The table below lists the maximum shift of a host atom and density of states near the Fermi level of 13 point defects in crystals that contain ruthenium, all calculated with PBE in VASP 6.6.1.

| crystal | crystal structure | defect | max. shift of a host atom (Å) | DOS within 0.4 eV of the Fermi level (states/eV per atom) |
|---|---|---|---|---|
| IrRu | R-3m | Ru-on-Ir antisite, cell of 32 atoms | 0.009 | 0.98 |
| Ti2TaAl8Ru | Amm2 | Al-on-Ti antisite (site 1 of 2), cell of 36 atoms | 0.064 | 0.54 |
| SrRuO3 | Cmcm | Ru vacancy, cell of 29 atoms | 0.409 | 0.73 |
| ZnRuB4 | Pmm2 | B vacancy (site 2 of 2), cell of 23 atoms | 0.179 | 0.35 |
| ScRuP | P-62m | P vacancy (next to 3 Ru and 6 Sc), cell of 26 atoms | 0.188 | 0.50 |
| TiRuO4 | P-42_1m | O interstitial, cell of 25 atoms | 0.496 | 0.49 |
| TiIr2RuO8 | Cmm2 | N interstitial, cell of 25 atoms | 0.662 | 0.46 |
| ScTaRu2Si2 | Pmn2_1 | Ru-on-Ta antisite, cell of 24 atoms | 0.215 | 0.57 |
| Ir3RuO8 | Cmmm | Ru-on-Ir antisite (site 1 of 2), cell of 24 atoms | 0.014 | 0.51 |
| Al4NiRhRu2 | R-3m | Ni vacancy, cell of 31 atoms | 0.051 | 0.27 |
| LaRu2P2 | I4/mmm | P vacancy, cell of 24 atoms | 0.076 | 0.61 |
| Ir2RuWO8 | Pmmm | Ir vacancy (site 2 of 2), cell of 23 atoms | 0.224 | 0.55 |
| Al6Co5Ru | P4/mmm | Al-on-Co antisite (site 2 of 3), cell of 24 atoms | 0.116 | 0.46 |

- The density of states near the Fermi level spans a range from 0.27 states/eV per atom for the Ni vacancy in Al4NiRhRu2 up to 0.98 states/eV per atom for the Ru-on-Ir antisite in IrRu.
- Between the maximum shift of a host atom and the density of states near the Fermi level no clear relation can be seen in this table.
- The 3 crystals that contain aluminium have a mean density of states near the Fermi level of 0.42 states/eV per atom, the others one of 0.57 states/eV per atom.